For 13 crystals of space group R3m, the elastic constant C44 and transverse speed of sound were calculated with MACE-MPA-0 in MACE 0.3.16. The results are given in the following table.

| crystal | C44 (GPa) | transverse speed of sound (km/s) |
|---|---|---|
| GdAgS2 | 6 | 1.29 |
| GeSnTeSe | 16 | 1.53 |
| Li2Ga2CdSn | 16 | 1.87 |
| Zn2TeSe | 20 | 2.05 |
| ZnSnAsP | 15 | 2.15 |
| GdYO2 | 26 | 2.24 |
| Zn3CdO4 | 25 | 2.37 |
| Si4Ge7Sn3 | 25 | 2.44 |
| TaGaC2 | 47 | 2.61 |
| Co2NiRuSi8 | 48 | 2.82 |
| Ti7VC4 | 48 | 3.64 |
| Ti5AlRuC3 | 62 | 4.05 |
| YSc2In2N5 | 91 | 4.12 |

In general, crystals with a higher transverse speed of sound also have a higher elastic constant C44, although the relation is not strict. The tendency is not followed by ZnSnAsP and GeSnTeSe. Here ZnSnAsP has the higher transverse speed of sound, 2.15 km/s compared with 1.53 km/s, while its elastic constant C44 of 15 GPa is lower than the value of 16 GPa for GeSnTeSe. Separating the 3 crystals that contain carbon from the rest gives mean elastic constants C44 of 52 GPa and 29 GPa, respectively. The elastic constant C44 ranges from 6 GPa for GdAgS2 to 91 GPa for YSc2In2N5.